**Formation energy, mean nearest-neighbour distance and density of crystals of space group C2/m**

The table lists the formation energy, mean nearest-neighbour distance and density of 14 crystals of space group C2/m, calculated with PBEsol in GPAW.

```
crystal     formation energy (eV/atom)  mean nearest-neighbour distance (Å)  density (g/cm³)
Na6LiCuS4                       -0.970                                2.490             2.08
Al6In                            0.068                                2.847             3.72
SiGe                             0.016                                2.385             3.90
Al6FeMo                         -0.207                                2.646             4.59
Ca3PbO4                         -2.495                                2.378             5.58
MnZnSe2                         -0.327                                2.648             6.20
CsSrFe4As4                      -0.386                                2.506             6.37
MgHgTe10                        -0.033                                2.833             6.60
Zn4Te2SeS                       -0.291                                2.619             6.60
HfCoNiSi2                       -0.804                                2.355             8.87
Ta2As3                          -0.392                                2.568            10.51
ZrTiW2C4                        -0.496                                2.148            10.78
InAu2                           -0.143                                2.795            14.96
W4Mo3                           -0.002                                2.720            15.62
```

The largest mean nearest-neighbour distance belongs to Al6In, the smallest to ZrTiW2C4. Where the formation energy is higher, the mean nearest-neighbour distance is mostly larger as well. One exception: SiGe has a higher formation energy than MnZnSe2 (0.016 eV/atom against -0.327 eV/atom), while its mean nearest-neighbour distance is smaller (2.385 Å against 2.648 Å).